The entries of the following table give the mean nearest-neighbour distance and surface energy of 12 films with (0001) faces that contain oxygen, as computed with MACE-MPA-0+D3(BJ) in MACE.

| crystal | crystal structure | film | mean nearest-neighbour distance (Å) | surface energy (J/m²) |
|---|---|---|---|---|
| Al2O3(0001) | R-3c | 8.8 Å | 1.7942 | 2.045 |
| ScInO3(0001) | R-3 | 19.2 Å | 2.0806 | 1.689 |
| Y2O3(0001) | R-3c | 7.6 Å | 2.1660 | 1.674 |
| GaInO3(0001) | R-3 | 9.4 Å | 1.9955 | 1.512 |
| In2O3(0001) | R-3c | 9.8 Å | 2.0960 | 1.449 |
| AlGaO3(0001) | R-3 | 13.4 Å | 1.8687 | 1.430 |
| Ga2O3(0001) | R-3c | 9.0 Å | 1.8864 | 1.360 |
| Gd2O3(0001) | P-3m1 | 11.7 Å | 2.3075 | 1.151 |
| Mg2Pt3O8(0001) | R-3m | 4.8 Å | 1.9536 | 1.084 |
| Lu2O3(0001) | P-3m1 | 11.4 Å | 2.2092 | 1.054 |
| ZnSnO3(0001) | R-3 | 9.5 Å | 1.9921 | 0.818 |
| LiNbO3(0001) | R-3 | 14.2 Å | 1.9401 | 0.694 |

Here the mean nearest-neighbour distance varies without any evident dependence on the surface energy. At 2.045 J/m², the surface energy of Al2O3(0001) is highest among these crystals, and at 0.694 J/m², that of LiNbO3(0001) is lowest.